What follows are calculated Fermi velocity and density of states near the Fermi level for 14 elemental crystals. I did the calculations in the unnamed plane-wave code at the HSE06 level. I should mention that the geometries were relaxed beforehand with r2SCAN.

\begin{tabular}{lrrr}
\hline
crystal & structure & mean Fermi velocity (×10⁵ m/s) & DOS within 0.2 eV of the Fermi level (states/eV per atom) \\
\hline
Ir & fcc & 9.6 & 0.721 \\
Au & hcp & 14.9 & 0.254 \\
Mo & bcc & 9.7 & 0.443 \\
Pt & P6\_3/mmc & 4.6 & 1.225 \\
Ru & R-3m & 6.7 & 0.669 \\
Ag & P6\_3/mmc & 15.8 & 0.239 \\
Cu & fcc & 14.5 & 0.224 \\
Pd & R-3m & 3.0 & 1.710 \\
Au & fcc & 16.4 & 0.234 \\
In & I4/mmm & 18.0 & 0.372 \\
Pt & I4/mmm & 7.9 & 0.905 \\
Ir & hcp & 6.5 & 0.952 \\
V & bcc & 5.2 & 1.323 \\
Pt & hcp & 5.4 & 1.091 \\
\hline
\end{tabular}

I see a general trend: a higher Fermi velocity usually comes with a lower density of states near the Fermi level. One case that goes against this is In and Cu: In has the higher Fermi velocity of the two (18.0 ×10⁵ m/s against 14.5 ×10⁵ m/s), yet its density of states near the Fermi level of 0.372 states/eV per atom is higher than the 0.224 states/eV per atom of Cu. I averaged the Fermi velocity separately: 6.0 ×10⁵ m/s for the 3 crystals that contain platinum, and 10.9 ×10⁵ m/s for the rest. I get the highest Fermi velocity for In (18.0 ×10⁵ m/s) and the lowest Fermi velocity for Pd (3.0 ×10⁵ m/s).